This table gives 12 point defects in crystals that contain niobium with their maximum shift of a host atom, density of states near the Fermi level and outward shift of the neighbours, calculated in the unnamed plane-wave code with PBEsol.

\begin{tabular}{lrrrrr}
\hline
crystal & crystal structure & defect & max. shift of a host atom (Å) & DOS within 0.4 eV of the Fermi level (states/eV per atom) & mean outward shift of neighbours (Å) \\
\hline
TaNb3Se8 & P2/m & Se vacancy (site 3 of 4), cell of 23 atoms & 0.251 & 0.692 & 0.23 \\
Nb3Mo13 & Pm-3m & Nb vacancy, cell of 31 atoms & 0.040 & 0.657 & -0.04 \\
NbV3O8 & Cmmm & O vacancy (site 3 of 3), cell of 23 atoms & 0.427 & 0.534 & 0.31 \\
Nb2AsP & Imm2 & As-on-Nb antisite (next to 2 As and 4 P), cell of 36 atoms & 0.108 & 0.378 & 0.04 \\
Hf2Ti2NbN5 & R3m & Ti vacancy (site 2 of 2), cell of 39 atoms & 0.124 & 0.344 & 0.06 \\
Hf3Nb5N8 & Pmm2 & N vacancy (site 1 of 4), cell of 31 atoms & 0.032 & 0.336 & 0.01 \\
HfTaNb4N6 & Amm2 & N vacancy (next to 1 Hf, 3 Nb and 2 Ta), cell of 23 atoms & 0.046 & 0.319 & 0.01 \\
TaNbC2 & R-3m & Ta vacancy, cell of 27 atoms & 0.109 & 0.289 & 0.05 \\
TiNbC2 & P4/mmm & C vacancy (next to 4 Nb and 2 Ti), cell of 31 atoms & 0.100 & 0.288 & 0.10 \\
HfTaNbC3 & Imm2 & Hf vacancy, cell of 29 atoms & 0.106 & 0.262 & 0.03 \\
NbMoN2 & P-6m2 & Mo vacancy, cell of 35 atoms & 0.120 & 0.222 & 0.07 \\
TaNbN2 & P-6m2 & Nb-on-Ta antisite, cell of 48 atoms & 0.013 & 0.191 & 0.01 \\
\hline
\end{tabular}

Outward shift of the neighbours tends to be larger where maximum shift of a host atom is larger. Compare the Ta vacancy in TaNbC2 and the C vacancy in TiNbC2. The Ta vacancy in TaNbC2 has a larger maximum shift of a host atom (0.109 Å vs 0.100 Å), but its outward shift of the neighbours is smaller: 0.05 Å vs 0.10 Å. The Nb vacancy in Nb3Mo13 and the Nb-on-Ta antisite in TaNbN2 give another counterexample. The maximum shift of a host atom of the Nb vacancy in Nb3Mo13, 0.040 Å, is larger than the 0.013 Å of the Nb-on-Ta antisite in TaNbN2, while the outward shift of the neighbours of the Nb vacancy in Nb3Mo13, -0.04 Å, is smaller than the 0.01 Å of the Nb-on-Ta antisite in TaNbN2. Maximum shift of a host atom is largest for the O vacancy in NbV3O8 (0.427 Å) and smallest for the Nb-on-Ta antisite in TaNbN2 (0.013 Å).